A table of calculated band gap, volume per atom and effective electron mass for crystals that contain aluminium

Calculations with BLYP in VASP 6.6.1 gave the band gap, volume per atom and effective electron mass for 6 crystals that contain aluminium, which are tabulated below. The column for mean atomic mass followed from the composition alone and did not depend on the calculations.

| crystal | structure | band gap (eV) | mean atomic mass (u) | volume per atom (Å³) | electron mass (mₑ) |
|---|---|---|---|---|---|
| Al4SbAs3 | P-43m | 0.80 | 56.8 | 26.2 | 0.1 |
| Al3BiO6 | R3 | 2.83 | 38.6 | 10.6 | 0.7 |
| Al3InO6 | R3 | 3.44 | 29.2 | 10.0 | 0.4 |
| ScAlO3 | Cc | 4.14 | 24.0 | 15.1 | 0.7 |
| ScAl3O6 | R3 | 5.01 | 22.2 | 9.7 | 3.0 |
| AlN | wurtzite | 4.19 | 20.5 | 10.8 | 0.3 |

A larger volume per atom was, as a rule, accompanied by a smaller effective electron mass. One deviation concerned ScAlO3 and Al3InO6. Although ScAlO3 had the larger volume per atom, with 15.1 Å³ against 10.0 Å³, its effective electron mass (0.7 mₑ) was larger than that of Al3InO6 (0.4 mₑ). Among these crystals, the effective electron mass was largest for ScAl3O6, with 3.0 mₑ, and smallest for Al4SbAs3, with 0.1 mₑ.

It is known that BLYP gives slightly larger volumes than measured, and hence slightly lower densities.